Calculated effective electron mass and minimum direct gap of crystals of three elements

We calculated the effective electron mass and minimum direct gap for 9 crystals of three elements and collected the results in the table below. The method was PBE, and the program was CP2K 2026.2. All structures had been relaxed with rev-vdW-DF2 before we ran the calculations described here. Note for beginners: the mean atomic mass was obtained from the chemical formula alone, not from the calculations.

```
crystal    structure  mean atomic mass (u)  electron mass (mₑ)  minimum direct gap (eV)
WMo3O8         P-6m2                  50.0               0.638                      1.3
Ge3SnO4           Pm                  50.1               0.575                      1.6
W3MoO8          Imm2                  64.6               0.634                      1.4
Sc2Ge2Se5      P-3m1                  70.0               0.238                      0.8
Ge3SnSe4          Pm                  81.6               0.223                      0.8
HfPtS4          P2/m                  83.6               0.439                      1.0
CdPbO2          P4mm                  87.9               0.646                      1.7
Sn4Se3S           Pm                  93.0               0.163                      0.7
GeBi2Te4        R-3m                 143.0               0.122                      0.5
```

Looking down the minimum direct gap column, we found the largest value for CdPbO2 (1.7 eV) and the smallest for GeBi2Te4 (0.5 eV). As a rule, a larger effective electron mass went along with a larger minimum direct gap in this table. The rule was a tendency, and it had exceptions. The trend did not hold for every pair. WMo3O8 had the larger effective electron mass (0.638 mₑ against 0.575 mₑ), yet its minimum direct gap (1.3 eV) was smaller than that of Ge3SnO4 (1.6 eV).